Calculations with HSE06 in the unnamed plane-wave code provided the formation energy, lattice parameter a and density of 13 crystals of space group Pm-3n, which are listed in the table below. The mean atomic mass in the table is not a calculated result but follows directly from the chemical formula.

| crystal | formation energy (eV/atom) | a (Å) | density (g/cm³) | mean atomic mass (u) |
|---|---|---|---|---|
| Ti3Ir | -0.6143 | 4.983 | 9.01 | 83.96 |
| Ta3Pt | -0.5082 | 5.162 | 17.82 | 184.48 |
| Ta3Rh | -0.4442 | 5.130 | 15.88 | 161.44 |
| Nb3Rh | -0.3883 | 5.125 | 9.41 | 95.41 |
| Zr3Sn | -0.3795 | 5.625 | 7.32 | 98.10 |
| Nb3Ge | -0.3769 | 5.129 | 8.65 | 87.84 |
| Ti3Pd | -0.3597 | 5.033 | 6.51 | 62.51 |
| AlMo3 | -0.2456 | 4.919 | 8.79 | 78.71 |
| Fe3As | -0.1489 | 4.718 | 7.67 | 60.61 |
| RhMo3 | 0.0484 | 4.927 | 10.85 | 97.69 |
| Nb3Co | 0.1257 | 5.034 | 8.79 | 84.41 |
| NiMo3 | 0.1554 | 4.834 | 10.19 | 86.64 |
| Re3Ge | 0.4913 | 4.879 | 18.05 | 157.81 |

The mean atomic mass and the density tend to rise together: where the mean atomic mass is higher, the density is mostly higher too. The comparison of Zr3Sn with Ti3Ir departs from the trend: the mean atomic mass is 98.10 u for Zr3Sn and 83.96 u for Ti3Ir, but the density is 7.32 g/cm³ and 9.01 g/cm³, so Zr3Sn has the lower value. Density equals mean atomic mass over volume per atom, so the larger volume per atom of Zr3Sn, 22.250 Å³ against 15.465 Å³ for Ti3Ir, makes it the less dense crystal despite its heavier atoms.